### Change in volume per atom and distance to the site's neighbours of point defects in crystals that contain tin

Calculated values of change in volume per atom and distance to the site's neighbours for 13 point defects in crystals that contain tin follow. Method: PET-OMat-S, program: UPET.

```
crystal	crystal structure	defect	change in volume (%)	mean distance to neighbours (Å)
TiSn3S8	R-3m	N-doped, cell of 24 atoms	-2.2	2.08
TiCd2SnO6	R3	Al-doped, cell of 40 atoms	-1.9	1.96
Ca2Sn3Pb3	P-4m2	12.5% Y	-0.3	3.41
In2Ag3Sn	P4/mmm	16.7% Li	-0.2	3.10
K2Sn2O3	R-3m	Sb-doped, cell of 28 atoms	0.1	1.97
CeCoSn	P4/nmm	12.5% Bi	0.6	2.80
GeSn2Te2Se	P3m1	Tl-doped, cell of 24 atoms	1.1	3.16
Si3Ge3Sn2	Cm	8.33% As	1.1	2.63
MnSn2	I4/mcm	25% Mo	2.0	2.82
Si3Sn	R3m	Sb-doped, cell of 32 atoms	2.1	2.72
Sn3N4	Fd-3m	Bi-doped, cell of 28 atoms	2.2	2.24
CaSnO3	R-3	P-doped, cell of 40 atoms	3.4	2.57
Si2SnN4	P2_1/m	Sb-doped, cell of 28 atoms	3.9	1.98
```

The change in volume per atom is largest for Sb-doped Si2SnN4 at 3.9 % and smallest for N-doped TiSn3S8 at −2.2 %. Sorting by change in volume per atom gives no recognizable pattern in distance to the site's neighbours. Mean change in volume per atom: 2.4 % for the 3 entries that contain silicon, 0.5 % for the rest.